For 8 point defects in crystals that contain niobium, we calculated the outward shift of the neighbours, density of states near the Fermi level and maximum shift of a host atom. The calculations used r2SCAN and were carried out in the unnamed code.

| crystal | crystal structure | defect | mean outward shift of neighbours (Å) | DOS within 0.4 eV of the Fermi level (states/eV per atom) | max. shift of a host atom (Å) |
|---|---|---|---|---|---|
| ZrNbN2 | P-6m2 | Zr-on-Nb antisite, cell of 36 atoms | 0.0 | 0.368 | 0.04 |
| Nb2AlC | P6_3/mmc | Nb-on-Al antisite, cell of 32 atoms | 0.0 | 0.391 | 0.07 |
| TaNb3VN5 | P3m1 | N vacancy (site 4 of 5), cell of 39 atoms | 0.0 | 0.190 | 0.03 |
| NbWCN | Pmm2 | C vacancy, cell of 31 atoms | 0.0 | 0.203 | 0.04 |
| HfNbAlC | P-3m1 | Al vacancy, cell of 31 atoms | 0.0 | 0.417 | 0.09 |
| TiNbAl6 | C2/m | Al vacancy (next to 8 Al, 1 Nb and 3 Ti), cell of 23 atoms | 0.0 | 0.448 | 0.10 |
| NbAl6W | P4/mmm | Nb vacancy, cell of 31 atoms | 0.0 | 0.341 | 0.14 |
| Nb | bcc | Nb vacancy, cell of 31 atoms | −0.2 | 1.189 | 0.16 |

- There is a clear tendency here. The maximum shift of a host atom is usually larger when the density of states near the Fermi level is higher.
- The Nb-on-Al antisite in Nb2AlC and the Nb vacancy in NbAl6W break the pattern. The density of states near the Fermi level of the Nb-on-Al antisite in Nb2AlC, 0.391 states/eV per atom, is higher than the 0.341 states/eV per atom of the Nb vacancy in NbAl6W. Even so, its maximum shift of a host atom is smaller: 0.07 Å against 0.14 Å.
- The maximum shift of a host atom is largest for the Nb vacancy in Nb (0.16 Å) and smallest for the N vacancy in TaNb3VN5 (0.03 Å).